**Calculated shear modulus, elastic constant C33 and elastic constant C13 of crystals of space group R3m**

All entries in the table come from PBE calculations in VASP and give the shear modulus, elastic constant C33 and elastic constant C13 of 15 crystals of space group R3m.

```
crystal      shear modulus (GPa)  C33 (GPa)  C13 (GPa)
Rb2PtBr3Cl3                 5.42      18.58          6
ZnHgTeS                    19.32      86.56         28
MgZnSe2                    20.20      90.80         31
AlInHgO4                   22.07     275.78        117
GaAlSb2                    28.88      95.86         23
MgPbSeS                    29.85      95.87         40
Al3Ga2SbAs4                35.35     121.71         28
GaAlAs2                    40.15     132.35         30
Al5As4P                    41.20     141.04         35
Al2GaInP4                  42.74     150.90         37
GaAlP2                     49.24     163.34         38
Al2CS                      58.51     142.91         30
GaBSbP                     61.73     196.00         29
Zr2Co2SbP                  75.64     248.14         99
GaAlN2                    110.87     395.61         75
```

Values of shear modulus range from 5.42 GPa for Rb2PtBr3Cl3 to 110.87 GPa for GaAlN2. The shear modulus is usually higher where the elastic constant C33 is higher. Exceptions exist. One is AlInHgO4, whose elastic constant C33 of 275.78 GPa is higher than the 141.04 GPa of Al5As4P, while its shear modulus of 22.07 GPa is lower than the 41.20 GPa of Al5As4P.